The table below lists the Debye temperature and elastic constant C12 of 11 crystals that contain antimony, as calculated with PBEsol in VASP.

| crystal | structure | elastic Debye temperature (K) | C12 (GPa) |
|---|---|---|---|
| In2SbAs | R3m | 210 | 33 |
| AlIn3Sb3As | R3m | 215 | 31 |
| GaIn2Sb2As | P3m1 | 216 | 34 |
| In2CuSbS2 | I-4m2 | 221 | 36 |
| GaIn4Sb2P3 | R3m | 238 | 40 |
| Ga3InSb2As2 | P3m1 | 260 | 39 |
| Ga6Sb3As2P | P3m1 | 294 | 36 |
| Sr3SbN | Pm-3m | 318 | 20 |
| TiRhSb | half-Heusler | 345 | 121 |
| TiNiSb | half-Heusler | 379 | 96 |
| V3Sb | Pm-3n | 457 | 115 |

Of all the entries, TiRhSb shows the highest elastic constant C12 (121 GPa) and Sr3SbN the lowest (20 GPa). As a rule, those crystals whose Debye temperature is higher also have an elastic constant C12 that is higher.

An exception is Sr3SbN compared with In2CuSbS2. Its Debye temperature is higher: 318 K versus 221 K. Its elastic constant C12 is lower: 20 GPa versus 36 GPa. Splitting the table into the 6 crystals that contain indium and the remainder gives mean elastic constants C12 of 36 GPa and 78 GPa, respectively.